Mean nearest-neighbour distance and minimum optical phonon frequency of crystals that contain germanium

Below you will find 12 crystals that contain germanium, together with their mean nearest-neighbour distance and minimum optical phonon frequency. These numbers were calculated using MACE 0.3.16 and MACE-MPA-0.

| crystal | mean nearest-neighbour distance (Å) | min. optical phonon at Γ (cm⁻¹) |
|---|---|---|
| Co5Pt3SiGe3 (P3m1) | 2.42 | 52 |
| Si3Ge3N8 (Cc) | 1.77 | 128 |
| YInGeSe4 (I-4m2) | 2.82 | -87 |
| TiCo2Pt2Ge (P-6m2) | 2.50 | -48 |
| Ta2SiGe (Pmmm) | 2.63 | -81 |
| HfSi2GeSe8 (P3m1) | 2.33 | -65 |
| Si3Ge2SnC2 (Cm) | 2.09 | 66 |
| NiPdGe2 (P4mm) | 2.48 | 78 |
| GePbB2O6 (R-3) | 1.56 | 78 |
| Ge7C (Amm2) | 2.24 | 66 |
| Mg2GeO4 (I-42d) | 1.84 | 110 |
| TaSi4Ge4C (Imm2) | 2.26 | 31 |

In most cases, a crystal whose mean nearest-neighbour distance is larger has a lower minimum optical phonon frequency. Not every pair follows this. The minimum optical phonon frequency of NiPdGe2 (78 cm⁻¹) is higher than that of TaSi4Ge4C (31 cm⁻¹), even though NiPdGe2 has a larger mean nearest-neighbour distance, 2.48 Å against 2.26 Å. Although TiCo2Pt2Ge and NiPdGe2 are almost level in mean nearest-neighbour distance (2.50 Å against 2.48 Å), the minimum optical phonon frequency of TiCo2Pt2Ge is -48 cm⁻¹ and that of NiPdGe2 is 78 cm⁻¹. Of the crystals in the table, Si3Ge3N8 has the highest minimum optical phonon frequency, at 128 cm⁻¹, and YInGeSe4 has the lowest, at -87 cm⁻¹. If you spot a negative frequency among the phonons below, do not treat it as an ordinary number. It marks an imaginary frequency, which shows that this arrangement of atoms is not stable.